### Elastic constant C12, density, elastic constant C44 and minimum optical phonon frequency of crystals of three elements

The table lists the elastic constant C12, density, elastic constant C44 and minimum optical phonon frequency of 12 crystals of three elements, calculated with MACE-MPA-0 in MACE.

```
crystal   structure  C12 (GPa)  density (g/cm³)  C44 (GPa)  min. optical phonon at Γ (cm⁻¹)
WMo7N8        P-6m2      293.1             10.1        195                             57.9
MgP2O6     P4_2/mnm      125.1              4.1        165                            156.8
Y2ScN3        P-3m1       85.9              5.3        133                            127.1
Ta3Al5W2     P4/mmm      160.1             10.7         85                             40.0
GaNi2Ru     Heusler      208.9              9.5         82                            130.2
Co3PtSi4         R3      174.7              8.6         74                            102.4
Nb6InPb        Pm-3       85.0              9.5         57                             68.2
MgNi3C        Pm-3m       98.2              6.4         52                            119.2
TiNbAl2     Heusler      159.3              4.8         47                             26.1
GaIn6P7         R3m       48.3              4.5         26                             31.2
Li6CS         P-6m2       52.3              1.5         22                            129.2
GdAgS2          R3m       43.5              5.1          6                             32.7
```

WMo7N8 and GdAgS2 mark the two ends of the range in elastic constant C12, with 293.1 GPa and 43.5 GPa. Elastic constant C12 and elastic constant C44 mostly change together, with higher elastic constants C12 going along with higher elastic constants C44. The trend does not always hold. GaNi2Ru has a higher elastic constant C12 than MgP2O6 (208.9 GPa against 125.1 GPa), yet its elastic constant C44 is lower: 82 GPa compared with 165 GPa. For Y2ScN3 the elastic constant C12 is 85.9 GPa, for Nb6InPb it is 85.0 GPa, almost the same. The elastic constant C44, by contrast, is 133 GPa for Y2ScN3 and 57 GPa for Nb6InPb.